**Crystals with the cubic perovskite structure that contain selenium: density and lattice parameter a**

The following values of density and lattice parameter a were calculated for 19 crystals with the cubic perovskite structure that contain selenium with PBE, using VASP 6.6.1.

| crystal | density (g/cm³) | a (Å) |
|---|---|---|
| BaCaSe3 | 3.355 | 5.90 |
| RbVSe3 | 3.585 | 5.57 |
| YNbSe3 | 4.562 | 5.34 |
| NaHgSe3 | 5.019 | 5.34 |
| GeSnSe3 | 4.904 | 5.25 |
| ScSbSe3 | 4.965 | 5.13 |
| SmAuSe3 | 7.469 | 5.06 |
| TiInSe3 | 5.210 | 5.03 |
| GaBiSe3 | 6.790 | 5.01 |
| CaTiSe3 | 4.333 | 4.99 |
| MgReSe3 | 6.125 | 4.95 |
| PdWSe3 | 7.356 | 4.92 |
| TiWSe3 | 6.575 | 4.91 |
| MgSiSe3 | 4.168 | 4.87 |
| WMoSe3 | 7.630 | 4.83 |
| NbPdSe3 | 6.445 | 4.83 |
| MgWSe3 | 6.634 | 4.81 |
| PtRuSe3 | 8.062 | 4.79 |
| RhBSe3 | 6.998 | 4.37 |

Crystals with a higher density tend to have a smaller lattice parameter a. The tendency does not hold for SmAuSe3 and MgSiSe3. The density of SmAuSe3 is higher, 7.469 g/cm³ against 4.168 g/cm³, but its lattice parameter a, 5.06 Å, is larger than that of MgSiSe3, 4.87 Å.

Likewise, NaHgSe3 has a higher density than CaTiSe3 (5.019 g/cm³ and 4.333 g/cm³, respectively), while the lattice parameter a of NaHgSe3 (5.34 Å) is larger than that of CaTiSe3 (4.99 Å). Averaged over the 4 crystals that contain tungsten, the density is 7.049 g/cm³, against 5.466 g/cm³ for the rest. The density ranges from 3.355 g/cm³ for BaCaSe3 to 8.062 g/cm³ for PtRuSe3.